### Calculation results for crystals of three elements, Poisson's ratio, estimated Vickers hardness and bulk modulus

Calculations with PBEsol in VASP gave the Poisson's ratio, estimated Vickers hardness and bulk modulus of 8 crystals of three elements. These values are collected in the table.

```
crystal           Poisson's ratio  estimated Vickers hardness (GPa)  bulk modulus (GPa)
In2SbAs (Pmn2_1)            0.295                                 3                48.1
InAlN2 (R3m)                0.300                                11               161.9
AlIn5As6 (Pmm2)             0.293                                 4                57.4
Si7Ge8Sn (P-4m2)            0.221                                 8                77.1
Si2GeSn (Fmm2)              0.286                                 5                64.5
Al2InP3 (I-4m2)             0.284                                 6                80.0
GaIn2Sb3 (I-4m2)            0.286                                 3                45.1
Ga3As2P (I-4m2)             0.241                                 7                74.0
```

The bulk modulus ranges from 45.1 GPa for GaIn2Sb3 to 161.9 GPa for InAlN2. The bulk modulus tends to follow the estimated Vickers hardness. It is mostly higher where the estimated Vickers hardness is higher.

Si7Ge8Sn is an exception. Its estimated Vickers hardness is higher than that of Al2InP3, 8 GPa against 6 GPa. Yet its bulk modulus is lower, 77.1 GPa against 80.0 GPa. The mean bulk modulus is 99.8 GPa for the 3 crystals that contain aluminium. It is 61.8 GPa for the remaining ones.